## Crystals that contain phosphorus: elastic constant C44, mean nearest-neighbour distance, longitudinal speed of sound and bulk modulus

The table lists elastic constant C44, mean nearest-neighbour distance, longitudinal speed of sound and bulk modulus for 8 crystals that contain phosphorus, calculated with r2SCAN in GPAW.

```
crystal               C44 (GPa)  mean nearest-neighbour distance (Å)  longitudinal speed of sound (km/s)  bulk modulus (GPa)
InP (rock salt)              34                               2.7474                                 4.9               84.61
In3As2P (I-4m2)              41                               2.6047                                 4.4               61.62
LiZnP (half-Heusler)         60                               2.4701                                 6.3               68.78
GaP (wurtzite)               45                               2.3697                                 6.3               90.25
ZrCoP (half-Heusler)         84                               2.4580                                 6.8              178.88
Al3Ga3As5P (P3m1)            42                               2.4363                                 5.7               77.79
ScNiP (half-Heusler)         79                               2.4490                                 7.0              140.06
InP (zinc blende)            46                               2.5544                                 4.9               69.14
```

A higher longitudinal speed of sound generally goes with a smaller mean nearest-neighbour distance in this set. Against this tendency, ZrCoP has a higher longitudinal speed of sound than Al3Ga3As5P (6.8 km/s against 5.7 km/s) and still a larger mean nearest-neighbour distance (2.4580 Å against 2.4363 Å). Likewise, ScNiP combines a higher longitudinal speed of sound than GaP (7.0 km/s versus 6.3 km/s) with a larger mean nearest-neighbour distance (2.4490 Å versus 2.3697 Å). The largest mean nearest-neighbour distance is found for InP (rock salt) and the smallest mean nearest-neighbour distance for GaP, at 2.7474 Å and 2.3697 Å.